**Table of bulk moduli for crystals of space group R-3m**

The table below lists the bulk moduli of 7 crystals of space group R-3m, which we calculate with PBEsol in the unnamed code. The formula gives the mean atomic mass, so no calculation enters it.

```
crystal   bulk modulus (GPa)  mean atomic mass (u)
Li                        14                     7
CrN                      277                    33
FeNi                     204                    57
TaCuN2                   217                    68
NbPd                     199                   100
GeSb2Te4                  55                   118
VPt3                     269                   159
```

We find no clear link between bulk modulus and mean atomic mass in these data.